Ran 19 crystals that contain boron in CP2K with LDA. The table lists the resulting maximum atomic spin moment and density of states near the Fermi level. Geometry came from an earlier relaxation with PBEsol, not with the method used here.

| crystal | structure | max. spin moment of an atom (μB) | DOS within 0.2 eV of the Fermi level (states/eV per atom) |
|---|---|---|---|
| FeNiB | Fmmm | 1.827 | 0.778 |
| FeNiB | Ima2 | 2.046 | 0.774 |
| Fe2CoCuB4 | Imm2 | 0.961 | 0.514 |
| MnCrB8 | C2/m | 0.535 | 0.195 |
| VMnAl2B2 | Amm2 | 1.088 | 0.400 |
| Fe3NiB2 | Fmm2 | 2.155 | 0.613 |
| VMnB2 | Amm2 | 1.614 | 0.650 |
| Fe2MoB4 | Immm | 0.776 | 0.543 |
| FeB | I4_1/amd | 1.441 | 0.687 |
| MnCoB2 | Pmn2_1 | 1.834 | 0.471 |
| CoNiB | Fmmm | 0.717 | 0.821 |
| Fe6Ge2B | P-62m | 2.366 | 0.479 |
| Mn2AlB2 | Cmmm | 0.405 | 0.537 |
| AlFe2B2 | Cmmm | 1.350 | 0.423 |
| Fe2B | I4/mcm | 1.879 | 0.744 |
| FeCoB2 | Amm2 | 1.000 | 0.683 |
| MnB | Cmcm | 1.873 | 0.492 |
| FeNi3B2 | Fmm2 | 1.929 | 0.780 |
| MnFe2NiB2 | Fmm2 | 2.288 | 0.586 |

Density of states near the Fermi level runs from 0.195 states/eV per atom for MnCrB8 up to 0.821 states/eV per atom for CoNiB. Checked maximum atomic spin moment against density of states near the Fermi level. No clear relation in this set. Similar maximum atomic spin moment, different density of states near the Fermi level: Fe2B (1.879 μB, 0.744 states/eV per atom) and MnB (1.873 μB, 0.492 states/eV per atom). Mean density of states near the Fermi level for the 6 crystals that contain nickel: 0.725 states/eV per atom. For the rest: 0.524 states/eV per atom.